Point defects in crystals that contain fluorine: maximum atomic spin moment, change in volume per atom and gap between filled and empty levels

PBEsol calculations in the unnamed plane-wave code gave the maximum atomic spin moment, change in volume per atom and gap between filled and empty levels listed here for 15 point defects in crystals that contain fluorine.

| crystal | crystal structure | defect | max. spin moment of an atom (μB) | change in volume (%) | gap between filled and empty levels (eV) |
|---|---|---|---|---|---|
| CoF2 | P4_2/mnm | Al-doped, −1.6% biaxial strain in the (001) plane, cell of 24 atoms | 2.470 | −1.207 | 0.0 |
| CsBe2BO3F2 | R32 | N-doped, cell of 36 atoms | 0.398 | 0.522 | 1.3 |
| ZnF2 | Pbcn | 12.5% Cu | 0.719 | 0.116 | 0.2 |
| LiAuF6 | R-3 | Ni-doped, cell of 32 atoms | 0.381 | −3.090 | 0.0 |
| Nb2Ag2N3F3 | C2 | 12.5% Co | 1.832 | −0.964 | 0.4 |
| RbKAs2F12 | P-1 | Si-doped, cell of 32 atoms | 0.147 | −0.739 | 0.1 |
| RbCOF3 | P2_1/c | N-doped, cell of 24 atoms | 0.357 | 1.425 | 0.6 |
| CaF2 | fluorite | S-doped, cell of 48 atoms | 0.576 | 3.336 | 0.0 |
| LiF | rock salt | Pd-doped, cell of 54 atoms | 0.746 | 4.312 | 0.0 |
| BaInBO3F2 | P-62c | Zn-doped, cell of 48 atoms | 0.174 | 2.162 | 0.0 |
| KHF2 | I4/mcm | S-doped, cell of 32 atoms | 0.207 | 5.639 | 0.4 |
| CrF2 | P2_1/c | Sb-doped, −1.2% biaxial strain in the (100) plane, cell of 36 atoms | 3.023 | 4.236 | 0.3 |
| PaNa3F8 | I4/mmm | 12.5% O | 0.759 | 2.156 | 0.3 |
| CsKAs2F12 | P-1 | 25% Si | 0.159 | −0.755 | 0.1 |
| LaLuF6 | P2/m | Hf-doped, cell of 32 atoms | 0.303 | −3.274 | 0.1 |

Of all entries, Sb-doped CrF2 has the largest maximum atomic spin moment, at 3.023 μB, while Si-doped RbKAs2F12 has the smallest, at 0.147 μB. No clear link between change in volume per atom and maximum atomic spin moment appears in these values. For the 3 crystals that contain potassium, the maximum atomic spin moment averages 0.171 μB. For the others it averages 0.978 μB. With change in volume per atom 4.312 % for Pd-doped LiF and 4.236 % for Sb-doped CrF2, the two are close, yet their maximum atomic spin moments differ clearly: 0.746 μB against 3.023 μB.